# Density of states near the Fermi level and change in volume per atom of point defects in crystals that contain rhodium

Using GPAW at the PBE level, we have calculated the density of states near the Fermi level and change in volume per atom of 7 point defects in crystals that contain rhodium, and the table below sets them side by side.

```json
[
  {"crystal": "Ti3Rh5", "crystal structure": "Pbam", "defect": "16.7% Hf", "DOS within 0.4 eV of the Fermi level (states/eV per atom)": 0.54, "change in volume (%)": 2.04},
  {"crystal": "RhSe2", "crystal structure": "Pa-3", "defect": "12.5% Sb", "DOS within 0.4 eV of the Fermi level (states/eV per atom)": 0.57, "change in volume (%)": 2.14},
  {"crystal": "Pt2Rh", "crystal structure": "CdI2 type", "defect": "25% Pd, +1.5% biaxial strain in the (0001) plane", "DOS within 0.4 eV of the Fermi level (states/eV per atom)": 1.67, "change in volume (%)": 0.37},
  {"crystal": "ScRh3B", "crystal structure": "Pm-3m", "defect": "25% Ti", "DOS within 0.4 eV of the Fermi level (states/eV per atom)": 0.48, "change in volume (%)": -0.91},
  {"crystal": "PtRh", "crystal structure": "R-3m", "defect": "25% Ni", "DOS within 0.4 eV of the Fermi level (states/eV per atom)": 1.57, "change in volume (%)": -3.39},
  {"crystal": "Cd2Rh", "crystal structure": "P4/mmm", "defect": "25% Pd, −0.8% biaxial strain in the (001) plane", "DOS within 0.4 eV of the Fermi level (states/eV per atom)": 0.32, "change in volume (%)": 0.01},
  {"crystal": "Al6CoRh", "crystal structure": "P-6m2", "defect": "Sn-doped, cell of 32 atoms", "DOS within 0.4 eV of the Fermi level (states/eV per atom)": 0.28, "change in volume (%)": 1.92}
]
```

The density of states near the Fermi level is highest for Pt2Rh with 25% Pd, where it reaches 1.67 states/eV per atom, and lowest for Sn-doped Al6CoRh, where it comes to 0.28 states/eV per atom. Within this set of crystals, the density of states near the Fermi level and the change in volume per atom vary without any clear connection between them.